### Defect formation energy and maximum shift of a host atom of point defects in crystals that contain phosphorus

For 18 point defects in crystals that contain phosphorus, the defect formation energy and maximum shift of a host atom were calculated with PET-OMat-S. The calculations were run in UPET, and the results are collected in the table below.

```
crystal,crystal structure,defect,defect formation energy (eV),max. shift of a host atom (Å)
GaBAsP,P3m1,"Ga interstitial, cell of 37 atoms",2.114,1.464
Al2Ga3P4N,R3m,"Ga interstitial, cell of 31 atoms",0.679,0.920
Al3In2P5,Imm2,"P vacancy (site 1 of 3), cell of 29 atoms",3.329,0.607
Al2Ga5As6P,R3m,"As vacancy (site 1 of 6), cell of 41 atoms",2.912,0.528
Al2AsP,R3m,"P vacancy, cell of 51 atoms",3.901,0.440
AlGaInP3,P3m1,"P vacancy (next to 3 Al and 1 Ga), cell of 23 atoms",3.649,0.418
GaAlP2,R3m,"P vacancy (next to 3 Ga and 1 P), cell of 27 atoms",2.150,0.409
Al4GaInP6,C222,"P vacancy (next to 4 Al), cell of 23 atoms",3.813,0.373
Al3As2P,Cm,"As vacancy (site 3 of 4), cell of 35 atoms",3.648,0.340
BeGeAsP,Pm,"Be-on-Ge antisite (site 2 of 2), cell of 32 atoms",0.295,0.205
Ba2GaSnP,P2_1/m,"Ba vacancy (3-fold site), cell of 29 atoms",3.535,0.144
Al2GaAs2P,P3m1,"As-on-Ga antisite, cell of 24 atoms",1.888,0.141
Zn2PI,–,"Zn vacancy (3-fold site), sheet, cell of 35 atoms",2.839,0.085
Al4GaP5,Cm,"Al vacancy (site 3 of 4), cell of 29 atoms",5.147,0.082
In4As3P,R3m,"P-on-As antisite (site 1 of 3), cell of 32 atoms",0.029,0.078
Al4InAs2P3,R3m,"As-on-P antisite (next to 4 Al), cell of 40 atoms",0.239,0.073
Zr2Co2SbP,R3m,"Zr-on-Sb antisite, cell of 24 atoms",3.380,0.070
Co2P,I4/mmm,"P vacancy, +1.5% biaxial strain in the (001) plane, cell of 23 atoms",3.875,0.042
```

There is no discernible relation between the defect formation energy and the maximum shift of a host atom in these data. The defect formation energy hardly separates the Ga interstitial in GaBAsP (2.114 eV) from the P vacancy in GaAlP2 (2.150 eV). The maximum shift of a host atom does, with 1.464 Å against 0.409 Å. The maximum shift of a host atom ranges from 0.042 Å for the P vacancy in Co2P to 1.464 Å for the Ga interstitial in GaBAsP. Each defect is neutral. The atoms added or removed are exchanged with the pure elements, and the energies refer to this.